This table holds calculated maximum shift of a host atom and density of states near the Fermi level for 15 sulfur vacancies in crystals that contain sulfur. The method was rVV10, and the program was the unnamed code.

<table>
<tr><th>crystal</th><th>crystal structure</th><th>defect</th><th>max. shift of a host atom (Å)</th><th>DOS within 0.4 eV of the Fermi level (states/eV per atom)</th></tr>
<tr><td>Hf2TaSnS8</td><td>P3m1</td><td>S vacancy (site 7 of 8), cell of 47 atoms</td><td>0.05</td><td>0.32</td></tr>
<tr><td>Zr3Te2S4</td><td>P3m1</td><td>S vacancy (site 2 of 4), cell of 35 atoms</td><td>0.06</td><td>0.38</td></tr>
<tr><td>Zr3PtTe4S4</td><td>Pm</td><td>S vacancy (site 3 of 4), cell of 23 atoms</td><td>0.07</td><td>0.38</td></tr>
<tr><td>TaWSeS3</td><td>P3m1</td><td>S vacancy (site 2 of 6), cell of 35 atoms</td><td>0.08</td><td>0.41</td></tr>
<tr><td>ReMo3TeS7</td><td>P3m1</td><td>S vacancy (site 6 of 7), cell of 35 atoms</td><td>0.10</td><td>0.26</td></tr>
<tr><td>TaSn4S10</td><td>P-3m1</td><td>S vacancy (site 3 of 5), cell of 44 atoms</td><td>0.11</td><td>0.27</td></tr>
<tr><td>Pt5Se8S2</td><td>Cm</td><td>S vacancy (site 2 of 2), cell of 29 atoms</td><td>0.12</td><td>0.28</td></tr>
<tr><td>NbWSeS3</td><td>Cm</td><td>S vacancy (site 6 of 6), cell of 23 atoms</td><td>0.19</td><td>0.42</td></tr>
<tr><td>GaNiS2Br2</td><td>Pmm2</td><td>S vacancy (site 2 of 2), cell of 23 atoms</td><td>0.29</td><td>0.37</td></tr>
<tr><td>TaS2</td><td>R3m</td><td>S vacancy (site 1 of 4), cell of 23 atoms</td><td>0.32</td><td>0.57</td></tr>
<tr><td>TaWMoS6</td><td>P3m1</td><td>S vacancy (site 1 of 6), cell of 35 atoms</td><td>0.35</td><td>0.17</td></tr>
<tr><td>Nb2Sn2SeS7</td><td>P3m1</td><td>S vacancy (site 6 of 7), cell of 35 atoms</td><td>0.43</td><td>0.36</td></tr>
<tr><td>Hf2Te3S</td><td>C2/m</td><td>S vacancy, cell of 35 atoms</td><td>0.52</td><td>0.33</td></tr>
<tr><td>VPtSnS6</td><td>Cm</td><td>S vacancy (next to 2 Sn and 1 V), cell of 26 atoms</td><td>0.55</td><td>0.37</td></tr>
<tr><td>Ta2W2TeS7</td><td>P3m1</td><td>S vacancy (site 5 of 7), cell of 35 atoms</td><td>0.60</td><td>0.34</td></tr>
</table>

Across these crystals, maximum shift of a host atom and density of states near the Fermi level appear unrelated. Of all entries, the S vacancy in Ta2W2TeS7 has the largest maximum shift of a host atom (0.60 Å) and the S vacancy in Hf2TaSnS8 the smallest (0.05 Å).